Calculations with PBE in VASP 6.6.1 gave the maximum atomic spin moment, gap between filled and empty levels and maximum shift of a host atom for 7 point defects in crystals that contain oxygen, which are tabulated below.

```
crystal	crystal structure	defect	max. spin moment of an atom (μB)	gap between filled and empty levels (eV)	max. shift of a host atom (Å)
Li3Zn2SbO6	C2/m	Li vacancy (site 1 of 2), cell of 35 atoms	0.101	0.00	0.2
MgZnO2	Pmc2_1	Mg vacancy, cell of 31 atoms	0.280	0.00	0.4
LaCr2BO6	R32	Cr-on-La antisite, cell of 40 atoms	2.628	0.80	0.6
Na2SO4	Fddd	S vacancy, cell of 27 atoms	1.226	1.80	0.2
Ti2MnNiO6	R3	Ni-on-Mn antisite, cell of 40 atoms	4.225	0.39	0.0
ZrHfO4	Cmmm	Zr vacancy, cell of 23 atoms	0.611	0.00	0.5
Ga2CdO4	spinel	Ga vacancy, cell of 27 atoms	0.364	0.00	0.3
```

The extremes of the maximum shift of a host atom were 0.6 Å for the Cr-on-La antisite in LaCr2BO6 and 0.0 Å for the Ni-on-Mn antisite in Ti2MnNiO6. The gap between filled and empty levels and the maximum shift of a host atom did not follow each other in any evident way.